Computed volume per atom, lattice parameter b and density for crystals of space group Amm2 that contain hydrogen

Below are PET-OMat-S values of volume per atom, lattice parameter b and density for 6 crystals of space group Amm2 that contain hydrogen, all calculated with UPET.

| crystal | volume per atom (Å³) | b (Å) | density (g/cm³) |
|---|---|---|---|
| TiCrH | 10.05 | 3.2138 | 5.55 |
| ZrCo2SnH6 | 8.73 | 3.3926 | 6.35 |
| TiMoH | 11.73 | 3.3973 | 6.84 |
| LiNi2Ag3H4 | 10.28 | 4.4357 | 7.30 |
| ZrMoH | 13.45 | 3.5024 | 7.74 |
| HfTiFe2H2 | 10.35 | 2.9831 | 9.09 |

ZrCo2SnH6 sits at the bottom of the volume per atom range with 8.73 Å³, and ZrMoH at the top with 13.45 Å³. In most cases, the larger the volume per atom, the higher the density.

Compared with ZrCo2SnH6, TiCrH has a larger volume per atom (10.05 Å³ versus 8.73 Å³) and yet a lower density (5.55 g/cm³ versus 6.35 g/cm³). The relation used here is density = mean atomic mass / volume per atom. Mass in u and volume in Å³ give g/cm³ after multiplication by 1.6605. The volume per atom of LiNi2Ag3H4 (10.28 Å³) is close to that of HfTiFe2H2 (10.35 Å³), yet their density values differ clearly (7.30 g/cm³ and 9.09 g/cm³).